Mean nearest-neighbour distance and density for a set of crystals that contain ruthenium

Using MACE-MPA-0 in MACE 0.3.16, I worked out the mean nearest-neighbour distance and density for 11 crystals that contain ruthenium, and these calculated values make up the table below. The column for mean atomic mass follows from the formula alone and did not need any calculation.

```
crystal              mean nearest-neighbour distance (Å)  mean atomic mass (u)  density (g/cm³)
YHfRu2 (P4/mmm)                                   2.8465                117.38            10.54
KLaNbRuO6 (F-43m)                                 2.1717                 46.80             6.01
Ru2C3 (P6_3/mmc)                                  1.8844                 47.63             8.46
MnCoPtRu (P4mm)                                   2.5893                102.51            12.50
Li3PdRu3O8 (R-3m)                                 2.0994                 37.23             5.84
Nb3Al7Ru2 (Fmmm)                                  2.6389                 55.81             5.88
TaRuSn2O6 (Fm-3m)                                 2.1798                 61.54             7.77
RuB4 (Pnnm)                                       1.8257                 28.86             5.92
Al3NiRu2 (Cmmm)                                   2.5400                 56.96             7.22
SrEuAl6Ru4 (P6/mmm)                               2.6587                 67.15             6.13
Mn3In2Ru3C2 (Pmmm)                                2.1787                 72.17             8.99
```

The density ranges from 5.84 g/cm³ for Li3PdRu3O8 up to 12.50 g/cm³ for MnCoPtRu. Broadly speaking, the mean atomic mass and the density rise together, though there are some exceptions. SrEuAl6Ru4 and Ru2C3 are a case where the tendency fails, since SrEuAl6Ru4 has the higher mean atomic mass (67.15 u compared with 47.63 u) but a density that is lower (6.13 g/cm³ compared with 8.46 g/cm³). SrEuAl6Ru4 has heavier atoms than Ru2C3, yet it is the less dense crystal. This is because density equals the mean atomic mass divided by the volume per atom, and each atom in SrEuAl6Ru4 occupies more room (18.2 Å³ against 9.3 Å³). Likewise, Nb3Al7Ru2 has a higher mean atomic mass than KLaNbRuO6 (55.81 u and 46.80 u respectively), but the density of Nb3Al7Ru2 is lower, with 5.88 g/cm³ against 6.01 g/cm³.